The table below lists the density and volume per atom of 9 crystals that contain silicon, as calculated with PET-MAD-S 1.6 in UPET. Unlike the other columns, the mean atomic mass was taken from the formula rather than calculated.

| crystal | structure | density (g/cm³) | volume per atom (Å³) | mean atomic mass (u) |
|---|---|---|---|---|
| Si3Ge4Sn | Pm | 4.42 | 23.2 | 61.69 |
| La3Ni4Si4 | Immm | 6.25 | 18.4 | 69.44 |
| Si3Ge2 | Cm | 3.61 | 21.1 | 45.90 |
| SiSn3Pb | R3m | 5.90 | 33.3 | 118.28 |
| Si2Sn | Imma | 3.94 | 24.6 | 58.29 |
| Ba3Al3SiGe2 | R32 | 4.38 | 28.1 | 74.03 |
| TaSiGe | P3_212 | 10.36 | 15.0 | 93.89 |
| NiIrSiGe | Pm | 10.59 | 13.8 | 87.91 |
| Si7Ge3 | Imm2 | 3.29 | 20.9 | 41.45 |

- The density ranged from 3.29 g/cm³ for Si7Ge3 to 10.59 g/cm³ for NiIrSiGe.
- The mean atomic mass and the density generally rose together: a higher mean atomic mass mostly went with a higher density.
- One exception was SiSn3Pb, whose mean atomic mass of 118.28 u was higher than the 87.91 u of NiIrSiGe, while its density, 5.90 g/cm³, was lower than that of NiIrSiGe, 10.59 g/cm³.
- The heavier atoms of SiSn3Pb did not make it denser than NiIrSiGe, because its volume per atom of 33.3 Å³ exceeded the 13.8 Å³ of NiIrSiGe by enough to outweigh the extra mass.